How crystals that contain indium compare in bulk modulus, electron mean free path at 300 K and Drude plasma energy

Using the unnamed code and PBEsol, we calculated the bulk modulus, electron mean free path at 300 K and Drude plasma energy for 8 crystals that contain indium, and the table shows the results.

```
crystal,structure,bulk modulus (GPa),electron mean free path at 300 K (nm),Drude plasma energy (eV)
InNi3Sn2,P6/mmm,127.50,19.6,4.4
In3CoNi2,Cmmm,122.83,12.4,4.5
InNiSb,half-Heusler,96.16,12.9,5.3
InAu2Pd,P4/mmm,155.73,8.5,6.5
InCuAuSb,P3m1,94.59,13.2,6.7
InTe,rock salt,48.69,6.6,6.9
In4NiAu,P4/mmm,84.90,17.6,7.1
InAgAu2,I-4m2,128.11,13.3,7.5
```

In this set, the bulk modulus does not follow the electron mean free path at 300 K in any obvious way. Of all the crystals here, InNi3Sn2 has the longest electron mean free path at 300 K (19.6 nm) and InTe the shortest (6.6 nm).